# Calculated density, lattice parameter c and Fermi velocity of crystals of the NiAs type

The table below lists the density, lattice parameter c and Fermi velocity of 13 crystals of the NiAs type. All values were calculated with LDA in GPAW 26.7.0.

| crystal | density (g/cm³) | c (Å) | mean Fermi velocity (×10⁵ m/s) |
|---|---|---|---|
| ScTe | 6.03 | 6.879 | 3.2 |
| TaS | 12.05 | 6.597 | 6.0 |
| TiSb | 6.82 | 6.167 | 2.5 |
| TiAs | 6.10 | 6.033 | 3.1 |
| VS | 5.50 | 6.017 | 3.7 |
| PdS | 7.46 | 5.592 | 4.2 |
| MnBi | 10.76 | 5.502 | 3.5 |
| PdGe | 9.21 | 5.371 | 7.2 |
| BS | 3.46 | 5.348 | 10.7 |
| PtGe | 13.43 | 5.322 | 8.0 |
| NiS | 6.08 | 5.008 | 3.7 |
| BP | 3.48 | 4.997 | 10.4 |
| FeSb | 9.17 | 4.922 | 3.5 |

Of the crystals in the table, PtGe has the highest density, at 13.43 g/cm³, and BS has the lowest, at 3.46 g/cm³. There is no clear connection here between the Fermi velocity and the density.